## C-axis product of resistivity and mean free path, basal-plane Drude plasma energy and density of states near the Fermi level, computed for crystals that contain tin

We calculated c-axis product of resistivity and mean free path, basal-plane Drude plasma energy and density of states near the Fermi level for 6 crystals that contain tin with r2SCAN, using the unnamed code, and put the results in the table below. The atomic positions and cells were relaxed with PBEsol first. Just to be clear, the mean atomic mass comes from the formula, not from the calculations.

| crystal | structure | c-axis product of resistivity and mean free path (×10⁻¹⁶ Ω m²) | basal-plane Drude plasma energy (eV) | DOS within 0.2 eV of the Fermi level (states/eV per atom) | mean atomic mass (u) |
|---|---|---|---|---|---|
| CaSn2Sb2 | P-3m1 | 52.77 | 3.8 | 0.544 | 104 |
| In5Sn | R32 | 8.50 | 9.7 | 0.454 | 115 |
| AgSn3 | P-6m2 | 11.77 | 8.6 | 0.436 | 116 |
| InAuPd2Sn2 | P-3m1 | 10.76 | 7.2 | 0.356 | 127 |
| PtSnO2 | R-3m | 57.66 | 5.4 | 0.351 | 86 |
| AgAuPd2Sn2 | P-3m1 | 22.48 | 6.8 | 0.259 | 126 |

The range of c-axis product of resistivity and mean free path runs from 8.50 ×10⁻¹⁶ Ω m² for In5Sn up to 57.66 ×10⁻¹⁶ Ω m² for PtSnO2. Basal-plane Drude plasma energy and c-axis product of resistivity and mean free path mostly pull in opposite directions in this table. AgSn3 and InAuPd2Sn2 don't follow the trend. The basal-plane Drude plasma energy of AgSn3 is 8.6 eV, that of InAuPd2Sn2 7.2 eV, yet AgSn3 has the larger c-axis product of resistivity and mean free path: 11.77 ×10⁻¹⁶ Ω m² against 10.76 ×10⁻¹⁶ Ω m².